Calculated maximum gap near the Fermi level and change in volume per atom of 10 point defects in crystals that contain phosphorus are given below. Method: r2SCAN. Program: VASP 6.6.1.

```
crystal     crystal structure                      defect  max. gap near the Fermi level (eV)  change in volume (%)
CdSiP2                  I-42d                      10% Ga                                 1.5                 −0.92
Ga2AsP                     Cm                    16.7% Sn                                 0.7                  5.23
CdP2                   Pna2_1  Hg-doped, cell of 24 atoms                                 1.6                 −0.16
Al2AsP                     Pm                     8.33% S                                 1.6                 −0.36
Al3AsP2                  Imm2                     11.1% S                                 1.8                 −0.73
Al5SbAs2P2                R3m  Zn-doped, cell of 30 atoms                                 0.8                 −0.55
BPO4                      I-4                      20% Zn                                 6.9                  8.78
B6P                      R-3m  Pb-doped, cell of 28 atoms                                 1.7                  5.91
RuP2                     Pnnm                    6.25% Ge                                 0.3                  1.11
GaIn3P4                   R3m  Cd-doped, cell of 32 atoms                                 0.8                 −0.25
```

Maximum gap near the Fermi level ranges from 0.3 eV for RuP2 with 6.25% Ge to 6.9 eV for BPO4 with 20% Zn. No clear connection between maximum gap near the Fermi level and change in volume per atom is apparent here.